Computed ionisation energy, electron affinity and minimum direct gap for films with (110) faces

The following table holds calculated ionisation energy, electron affinity and minimum direct gap for 10 films with (110) faces. VASP was used with PBE for all of them. The atomic positions and cells had already been relaxed with LDA.

| crystal | crystal structure | film | ionisation energy (eV) | electron affinity (eV) | minimum direct gap (eV) |
|---|---|---|---|---|---|
| MgO(110) | – | 8 Å, Mg at the surface | 5.40 | 2.519 | 3.127 |
| Ta2O5(110) | Cmmm | 11.0 Å | 6.46 | 3.966 | 2.914 |
| NbBO4(110) | I4_1/amd | 8.7 Å | 7.83 | 4.998 | 2.837 |
| MgV2O6(110) | C2/m | 12.7 Å | 7.26 | 4.716 | 2.548 |
| Na2S(110) | antifluorite | 20.3 Å | 4.61 | 2.200 | 2.495 |
| Ga2S3(110) | Imm2 | 13.7 Å | 6.40 | 4.053 | 2.483 |
| K2Se3(110) | Cmc2_1 | 6.0 Å | 4.18 | 2.746 | 1.430 |
| InCuTe2(110) | I-42d | 4.3 Å | 4.73 | 3.731 | 1.098 |
| Mg3Cd2O5(110) | – | 8 Å, Cd at the surface | 5.23 | 4.272 | 1.004 |
| PbTe(110) | rock salt | 18.1 Å | 4.61 | 3.977 | 0.708 |

As a rule, a larger electron affinity goes with a higher ionisation energy in this table. Not every pair follows the trend. For PbTe(110), the electron affinity is 3.977 eV and the ionisation energy is 4.61 eV. For MgO(110), they are 2.519 eV and 5.40 eV. So PbTe(110) has the larger electron affinity but the lower ionisation energy. The electron affinity of Ga2S3(110) is 4.053 eV, close to the 3.977 eV of PbTe(110). Yet the ionisation energy of Ga2S3(110) is 6.40 eV, while that of PbTe(110) is 4.61 eV.